**Volume per atom and density across a set of crystals that contain carbon**

Calculated with PET-OMAD-S in UPET, the volume per atom and density of 13 crystals that contain carbon are collected in the table below. Mean atomic masses in the table follow directly from the formulas and are not results of the calculations.

| crystal | structure | mean atomic mass (u) | volume per atom (Å³) | density (g/cm³) |
|---|---|---|---|---|
| Y2C | R-3m | 63 | 22.24 | 4.7 |
| SiPb2C | Cm | 114 | 21.35 | 8.8 |
| Si3Sn2C | Imm2 | 56 | 20.34 | 4.5 |
| SrSe2C2N2 | C2/c | 43 | 20.09 | 3.5 |
| Ge7C | P-43m | 65 | 19.63 | 5.5 |
| Si4Sn5C7 | P3m1 | 49 | 14.61 | 5.6 |
| ZrInC2 | P2/m | 58 | 13.19 | 7.2 |
| MoC | zinc blende | 54 | 12.53 | 7.2 |
| Ti4C3 | R-3m | 33 | 12.49 | 4.3 |
| TiSiC2 | P-4m2 | 25 | 11.65 | 3.6 |
| Sc3ZrB2C4 | Amm2 | 30 | 11.52 | 4.3 |
| Ti2V2CN | C2/m | 37 | 11.41 | 5.4 |
| V6BC3 | Amm2 | 35 | 9.04 | 6.5 |

Of all entries, Y2C shows the largest volume per atom and V6BC3 the smallest, with 22.24 Å³ and 9.04 Å³ respectively. Where the mean atomic mass is higher, the volume per atom is usually larger too. With a mean atomic mass of 58 u, ZrInC2 exceeds SrSe2C2N2 (43 u) in this respect, yet the volume per atom of ZrInC2, 13.19 Å³, is smaller than that of SrSe2C2N2, 20.09 Å³. Another exception is V6BC3 compared with TiSiC2. Although the mean atomic mass of V6BC3 is higher (35 u versus 25 u), its volume per atom (9.04 Å³) is smaller than that of TiSiC2 (11.65 Å³). Of the entries, 3 contain titanium, and their mean volume per atom is 11.85 Å³, compared with 16.45 Å³ for the remaining crystals.